Effective electron mass, effective hole mass and minimum direct gap of sheets that contain sulfur

This table holds 9 sheets that contain sulfur. Each row gives the effective electron mass, effective hole mass and minimum direct gap, calculated with r2SCAN+rVV10 in VASP 6.6.1. All structures are first relaxed with r2SCAN+D3(BJ). Only then do we compute the values.

```
crystal              form  electron mass (mₑ)  hole mass (mₑ)  minimum direct gap (eV)
Ga4SeS3      single layer               0.239            3.95                    2.884
InS          single layer               0.253            4.04                    2.383
PtSn2S6      single layer               0.746            0.50                    2.221
W2SeS3           2 layers               0.309            1.02                    1.821
WMo3S8           2 layers               0.419            1.04                    1.765
Mo2SeS3          2 layers               0.502            0.95                    1.707
In4Se3S          2 layers               0.185            3.38                    1.579
Hf2Sn2Se5S3      2 layers               0.626            0.35                    1.568
Hf2Se3S          2 layers               0.384            0.21                    0.990
```

- Crystals with a larger effective hole mass mostly have a smaller effective electron mass.
- In4Se3S has an effective hole mass of 3.38 mₑ and an effective electron mass of 0.185 mₑ. InS has a larger effective hole mass, 4.04 mₑ. Its effective electron mass, 0.253 mₑ, is nonetheless larger. This pair goes against the trend.
- PtSn2S6 and Hf2Se3S also break the trend. PtSn2S6 has the larger effective hole mass, 0.50 mₑ against 0.21 mₑ. Yet its effective electron mass is larger than that of Hf2Se3S, 0.746 mₑ against 0.384 mₑ.